This page gathers maximum atomic spin moments for 8 crystals of space group P4/mmm. None of these numbers are measured. They come from HSE06 calculations run in the unnamed code. Structure relaxation was done beforehand, using PBE. The mean atomic mass column is not computed by the method. It is fixed by the formula of each crystal.

| crystal | max. spin moment of an atom (μB) | mean atomic mass (u) |
|---|---|---|
| KGdIr2Se6 | 7.04 | 105.46 |
| KGdIr2S6 | 7.02 | 77.31 |
| Ba2HfMnO6 | 2.71 | 60.41 |
| MnFe7N2 | 3.93 | 47.39 |
| Sr2ZrRuO6 | 1.26 | 46.35 |
| NbVN2 | 1.86 | 42.97 |
| BaCaMn2O6 | 2.61 | 38.33 |
| Cr2CN | 2.34 | 32.50 |

KGdIr2Se6 comes out on top in maximum atomic spin moment, at 7.04 μB, while Sr2ZrRuO6 sits at the bottom with 1.26 μB. On the whole, a larger maximum atomic spin moment goes with a higher mean atomic mass in this table. Expect some exceptions. Not every pair follows this. For BaCaMn2O6 the maximum atomic spin moment is 2.61 μB and the mean atomic mass is 38.33 u. For Sr2ZrRuO6 they are 1.26 μB and 46.35 u. So the larger maximum atomic spin moment here comes with the lower mean atomic mass. The mean maximum atomic spin moment is 2.19 μB for the 3 crystals that contain oxygen and 4.44 μB for all others.